**Crystals that contain yttrium: formation energy, maximum zone-centre phonon frequency without LO shift and volume per atom**

All formation energy, maximum zone-centre phonon frequency without LO shift and volume per atom values in the following table come from PET-OMAD-S calculations in UPET. The table covers 13 crystals that contain yttrium.

| crystal | formation energy (eV/atom) | max. phonon at Γ, no LO shift (cm⁻¹) | volume per atom (Å³) |
|---|---|---|---|
| YScAl2N4 (P2/m) | −1.5171 | 678.0 | 10.508 |
| YAl2InAs4 (P4/mmm) | −0.3988 | 232.7 | 21.133 |
| YSnSbS4 (I-4m2) | −0.9247 | 256.6 | 24.047 |
| CsKNaYCl6 (F-43m) | −2.1462 | 288.4 | 29.765 |
| Y2InPdSi4 (P4/mmm) | −0.4662 | 301.1 | 18.151 |
| YAlB2N4 (R3m) | −0.7390 | 1099.5 | 9.460 |
| Y2AuP3 (P-6m2) | −0.8308 | 276.6 | 20.635 |
| YAl2GaN4 (P-42m) | −1.1254 | 684.2 | 12.398 |
| YGaSn (P-62m) | −0.5949 | 185.5 | 22.701 |
| YTlBr4 (Cmmm) | −1.6182 | 195.7 | 37.539 |
| YScAl2N4 (Pmm2) | −1.5040 | 704.9 | 10.637 |
| YSc4AlN6 (C2) | −1.8304 | 661.9 | 11.277 |
| Y3Sn6N11 (P4bm) | −0.2223 | 861.8 | 15.990 |

No crystal in the table has a formation energy above that of Y3Sn6N11 (−0.2223 eV/atom) or below that of CsKNaYCl6 (−2.1462 eV/atom). Volume per atom does not follow formation energy here in any way I can make out.